**Computed net spin moment per atom and density of states near the Fermi level, crystals that contain oxygen**

This table holds the net spin moment per atom and density of states near the Fermi level of 7 crystals that contain oxygen, calculated with PBE in GPAW. The geometries come from an earlier relaxation with LDA. Mean atomic mass is taken from the formula and is not an output of the runs.

| crystal | net moment per atom (μB) | DOS within 0.2 eV of the Fermi level (states/eV per atom) | mean atomic mass (u) |
|---|---|---|---|
| CaRu2PbO6 (I-42m) | 0.045 | 0.73 | 55 |
| TiNbO4 (P-4m2) | 0.149 | 0.70 | 34 |
| SrCaRu2O6 (Imm2) | 0.290 | 0.62 | 43 |
| CoGeBi2O6 (R3) | 0.300 | 0.59 | 65 |
| FeCoPb2O6 (Fm-3m) | 0.478 | 0.59 | 63 |
| TiMn2AuO4 (Pmmm) | 1.166 | 0.21 | 52 |
| Mn2FeAuO4 (Pmmm) | 1.343 | 0.75 | 53 |

The net spin moment per atom ranges from 0.045 μB for CaRu2PbO6 to 1.343 μB for Mn2FeAuO4. Set side by side, the net spin moments per atom and densities of states near the Fermi level of these crystals show no clear pattern.